**Computed data for crystals that contain gallium: shear modulus and mean nearest-neighbour distance**

We calculated the shear modulus and mean nearest-neighbour distance of 7 crystals that contain gallium with PET-OMAD-S in UPET 0.3.1. The table collects the results.

| crystal | structure | shear modulus (GPa) | mean nearest-neighbour distance (Å) |
|---|---|---|---|
| Y2Sc4AlGaN8 | Cmmm | 125.5 | 2.15 |
| Sc2Al2GaN5 | R3m | 67.0 | 1.94 |
| Mg2Be9Ga | P-62m | 52.8 | 2.30 |
| GaIr2Sn | P-6m2 | 38.9 | 2.59 |
| Al3Ga5As5N3 | P3m1 | 36.6 | 2.16 |
| AlGa2SbAs2 | Cm | 33.8 | 2.48 |
| Ga5Sb4As | R3m | 27.2 | 2.58 |

The crystals with a larger mean nearest-neighbour distance mostly have a lower shear modulus. Compared with AlGa2SbAs2, GaIr2Sn has the larger mean nearest-neighbour distance (2.59 Å against 2.48 Å), yet its shear modulus is higher, at 38.9 GPa against 33.8 GPa.